# Distance to the site's neighbours and change in volume per atom computed for magnesium-doped crystals

For 9 magnesium-doped crystals, the distance to the site's neighbours and change in volume per atom were calculated at the PBEsol level using VASP 6.6.1. The results are collected in the following table.

```
crystal     crystal structure                                                                 defect  mean distance to neighbours (Å)  change in volume (%)
Al6Ag                    C2/m                                             Mg-doped, cell of 28 atoms                           2.8830                  0.72
AlSb                   Cmc2_1  Mg-doped, +0.5% biaxial strain in the (11-20) plane, cell of 32 atoms                           2.7665                 -0.03
Al2GaInSb4                 Cm                                             Mg-doped, cell of 32 atoms                           2.7629                 -0.36
Al2SbAs                 P-4m2                                             Mg-doped, cell of 32 atoms                           2.6679                  0.72
NiSi2                fluorite                                             Mg-doped, cell of 48 atoms                           2.5315                  2.94
LiAlS2                    R3m                                             Mg-doped, cell of 28 atoms                           2.4751                  1.23
Zn4SeS3                 P-43m                                             Mg-doped, cell of 32 atoms                           2.4478                  0.97
Cu2ZnSnS4                 I-4                                             Mg-doped, cell of 32 atoms                           2.4266                  1.03
LiH                 rock salt                                             Mg-doped, cell of 54 atoms                           1.9703                  1.57
```

Reading down the change in volume per atom column, the largest value is that of Mg-doped NiSi2, 2.94 %, and the smallest value is that of Mg-doped Al2GaInSb4, -0.36 %. As a rule, though not without exception, a crystal with a larger distance to the site's neighbours has a smaller change in volume per atom. An exception: Mg-doped NiSi2 has a larger distance to the site's neighbours than Mg-doped Cu2ZnSnS4 (2.5315 Å and 2.4266 Å), but the change in volume per atom of Mg-doped NiSi2, 2.94 %, is larger than that of Mg-doped Cu2ZnSnS4, 1.03 %.